# Effective electron mass, elastic constant C12 and density for a set of crystals that contain oxygen

This table holds the effective electron mass, elastic constant C12 and density that I calculated for 8 crystals that contain oxygen. The calculations were done with r2SCAN in the unnamed code.

```
crystal                   electron mass (mₑ)  C12 (GPa)  density (g/cm³)
Lu3AlO6 (R-3)                           0.40     109.78              8.7
Zr4HfO10 (I4/m)                         0.90     162.65              7.1
YAlGaInO6 (R3)                          0.36     166.74              6.2
Na2TaNbO6 (P4/mmm)                      0.43      77.72              5.6
YAlO3 (cubic perovskite)                0.47     128.15              5.5
BaScBO3F2 (P-62c)                       2.04      74.87              4.5
LiScO2 (P4_12_12)                       0.62      68.86              2.7
ScAsO4 (I-4)                            0.85      -9.06              2.3
```

The elastic constant C12 and the density tend to rise together: a higher elastic constant C12 usually comes with a higher density. An exception is YAlGaInO6: its elastic constant C12 (166.74 GPa) is higher than that of Lu3AlO6 (109.78 GPa), yet its density (6.2 g/cm³) is lower than that of Lu3AlO6 (8.7 g/cm³). I find the highest elastic constant C12 for YAlGaInO6 (166.74 GPa) and the lowest for ScAsO4 (-9.06 GPa). Averaged over the 3 crystals that contain scandium, the elastic constant C12 is 44.89 GPa, against 129.01 GPa for the remaining ones.